**Computed minimum direct gap and electron affinity for single layers**

For 19 single layers, the minimum direct gap and electron affinity were calculated with LAK in VASP. The values are collected in the following table. The crystal structures used in these calculations had previously been relaxed with PBE+D3(BJ).

```
crystal,minimum direct gap (eV),electron affinity (eV)
HfSeS,2.142,4.86
ZrHfSe2S2,1.132,5.06
WS2,2.137,3.75
Sb2Te3,0.966,3.86
InS,2.684,4.19
GeSn2Se6,1.340,5.21
SnSe2,1.671,5.01
MoSe2,1.714,3.74
Sc2Te3,1.409,4.64
TiCdCl6,2.511,5.82
PbI2,3.499,3.44
CdI2,3.264,3.56
InTe,2.272,3.57
WSe2,1.874,3.36
Ge2CO2,2.399,5.63
CdCl2,4.911,3.59
ZrHf2S6,2.265,5.10
SnS2,2.506,4.98
ZrV2H2O6,3.372,4.82
```

The largest minimum direct gap in the table belongs to CdCl2 (4.911 eV), the smallest to Sb2Te3 (0.966 eV). The values in the table reveal no clear connection between minimum direct gap and electron affinity.